The table lists the Young's modulus, formation energy and density of 9 crystals that contain palladium, calculated with SevenNet-l3i5 in SevenNet. The calculations do not provide the mean atomic mass. It is obtained from the formula of each crystal.

```
crystal,structure,Young's modulus (GPa),formation energy (eV/atom),density (g/cm³),mean atomic mass (u)
Pd4SiGe,Pmc2_1,69.3,-0.609,9.7,87.73
Ni3Pd,Pmmn,146.4,0.010,9.7,70.62
Fe3Co3Ni4Pd2,Cm,193.2,0.114,9.5,66.00
Pd3Rh5W,Imm2,193.9,-0.073,12.7,113.07
In5Ni6Pd,Imm2,99.9,-0.162,8.4,86.06
Pd3Ir,Cu3Au type,177.5,0.172,14.0,127.87
AuPd2Sn,Ama2,46.9,-0.355,12.6,132.13
NiPdGe,P-62m,89.3,-0.428,9.5,79.25
AuPd2Pt12,C2/m,158.4,-0.015,19.3,183.38
```

Across the table, the Young's modulus spans from 46.9 GPa for AuPd2Sn up to 193.9 GPa for Pd3Rh5W. Crystals with a higher formation energy tend to have a higher Young's modulus as well. Ni3Pd and Pd3Rh5W run against this tendency. Ni3Pd has the higher formation energy of the two (0.010 eV/atom against -0.073 eV/atom), yet its Young's modulus is lower (146.4 GPa against 193.9 GPa).